Maximum atomic spin moment and gap between filled and empty levels of point defects in crystals that contain titanium

Collected here are 7 point defects in crystals that contain titanium together with their maximum atomic spin moment and gap between filled and empty levels, as calculated in VASP 6.6.1 with LDA. All structures had been relaxed with r2SCAN before the properties were calculated with a different method.

```
crystal    crystal structure                                      defect  max. spin moment of an atom (μB)  gap between filled and empty levels (eV)
HfTiO4                Pmc2_1           Hf interstitial, cell of 25 atoms                             0.117                                     0.036
TiO2                I4_1/amd                  Au-doped, cell of 30 atoms                             0.358                                     0.234
SrTiO3                I4/mcm                  Ir-doped, cell of 40 atoms                             0.537                                     0.000
Zr2HfTiO8              I-42m                  Nb-doped, cell of 60 atoms                             0.718                                     0.407
PbTiO3                  P4mm                  Rh-doped, cell of 40 atoms                             0.684                                     0.000
MgTiO3                     –  Ti-on-Mg antisite, sheet, cell of 30 atoms                             0.816                                     0.000
Zr3TiO8                P-43m                  Bi-doped, cell of 48 atoms                             0.195                                     0.209
```

Knowing the gap between filled and empty levels of one of these crystals tells us little about its maximum atomic spin moment. At 0.816 μB, the maximum atomic spin moment of the Ti-on-Mg antisite in MgTiO3 is the largest in the table. At the other end stands the Hf interstitial in HfTiO4, whose maximum atomic spin moment of 0.117 μB is the smallest.